Point defects in crystals that contain sodium: defect formation energy, maximum shift of a host atom and outward shift of the neighbours

Below you'll find defect formation energy, maximum shift of a host atom and outward shift of the neighbours of 17 point defects in crystals that contain sodium, as calculated with PBEsol in VASP.

| crystal | crystal structure | defect | defect formation energy (eV) | max. shift of a host atom (Å) | mean outward shift of neighbours (Å) |
|---|---|---|---|---|---|
| NaBiF6 | Fm-3m | Na vacancy, cell of 31 atoms | 7.54 | 0.01 | 0.01 |
| Na2AlCoO4 | C2/m | O vacancy (next to 2 Al and 1 Co), cell of 31 atoms | 5.19 | 0.15 | 0.02 |
| BaNaCeAsO6 | F-43m | Na vacancy, cell of 39 atoms | 3.85 | 0.08 | 0.08 |
| NaAlI4 | Pnma | Na vacancy, cell of 23 atoms | 3.40 | 0.14 | −0.02 |
| NaLiY2Se4 | C2/m | Li vacancy, cell of 31 atoms | 3.08 | 0.07 | 0.04 |
| NaMnO2 | P-1 | Mn vacancy, cell of 23 atoms | 2.96 | 0.67 | 0.16 |
| NaPt2Se3 | P6_3mc | Se vacancy (site 1 of 2), cell of 23 atoms | 2.73 | 0.49 | −0.18 |
| NaLiPt4 | F-43m | Na vacancy, cell of 23 atoms | 2.49 | 0.29 | −0.08 |
| NaRhO2 | R-3m | Na vacancy, cell of 27 atoms | 1.97 | 0.09 | 0.04 |
| NaSbTe2 | R-3m | Te-on-Na antisite, cell of 28 atoms | 1.87 | 0.09 | −0.06 |
| Na3AgS2 | Ibam | Ag-on-Na antisite (site 1 of 2), cell of 24 atoms | 1.80 | 0.17 | −0.12 |
| Na3Cu5O4 | Cm | Cu-on-Na antisite (10-fold site), cell of 24 atoms | 1.59 | 0.40 | −0.37 |
| NaCdSb | Pnma | Cd vacancy, cell of 23 atoms | 1.09 | 0.25 | −0.04 |
| NaI | rock salt | I vacancy, cell of 31 atoms | 0.80 | 0.08 | −0.08 |
| Na3In2Ag | Fd-3m | In-on-Na antisite, cell of 24 atoms | 0.13 | 0.08 | −0.05 |
| NaLiY2O4 | P2_1 | Li-on-Na antisite, cell of 32 atoms | −0.62 | 0.10 | −0.09 |
| Na2NiO2 | P-3m1 | Na-on-Ni antisite, cell of 35 atoms | −0.91 | 0.23 | 0.23 |

In this table, maximum shift of a host atom and outward shift of the neighbours don't appear to be related in any clear way. The Mn vacancy in NaMnO2 has the largest maximum shift of a host atom here (0.67 Å), and the Na vacancy in NaBiF6 the smallest (0.01 Å).

The defects are neutral, and their energies are for atoms exchanged with the pure elements.